## Table of band gaps for crystals that contain fluorine

The table lists band gaps for 10 crystals that contain fluorine, calculated with PBE in CP2K 2026.2. The mean atomic mass requires no calculation, only the formula.

```
crystal              band gap (eV)  mean atomic mass (u)
Ta2F (Fmmm)                    0.0                126.97
Ba2Cd2BiAsF2 (P4mm)            0.5                102.67
Ag2BrF (R-3m)                  0.0                 78.66
Zr2Pb2N3F3 (Pmmm)              0.0                 69.59
Ba2Sn2N3F3 (Cm)                0.0                 61.11
LiInPt2F8 (I422)               0.9                 55.33
BaZrO2F2 (R3m)                 4.1                 49.76
CsLiZnF4 (P4/mmm)              4.0                 40.17
ZnF2 (P4_2/mnm)                3.5                 34.46
Li2SbOF5 (P3_1)                2.3                 27.40
```

As the mean atomic mass rises, the band gap mostly falls. Compared with Li2SbOF5, BaZrO2F2 has the higher mean atomic mass (49.76 u against 27.40 u), yet its band gap of 4.1 eV is larger than the 2.3 eV of Li2SbOF5.